# Transverse speed of sound and density for crystals of space group Cm that contain phosphorus

Tblite 0.8.0 calculations with GFN1-xTB give the transverse speed of sound and density listed here for 13 crystals of space group Cm that contain phosphorus.

```
crystal	transverse speed of sound (km/s)	density (g/cm³)
B3AsP2	5.96	3.80
AlB5P6	5.85	2.74
B3AsPN	5.32	4.07
Al5InP6	3.51	2.70
Al3Ga2InP6	3.33	3.22
Al6SbAsP4	3.28	3.06
Ga6SbAsP4	2.80	4.32
Al3Ga3SbAs3P2	2.62	4.19
Ga5SbAs3P	2.46	4.90
Ga4SbAs2P	2.44	4.87
Al5InAs5P	2.42	4.08
In6SbAsP4	1.94	5.02
In2AsP	1.92	5.11
```

Crystals with a higher transverse speed of sound mostly have a lower density. Compare B3AsP2 and Al5InP6: the transverse speed of sound is higher for B3AsP2 (5.96 km/s, against 3.51 km/s), but the density is higher (3.80 g/cm³, against 2.70 g/cm³). B3AsP2 and AlB5P6 match in transverse speed of sound (5.96 km/s against 5.85 km/s) but not in density (3.80 g/cm³ against 2.74 g/cm³).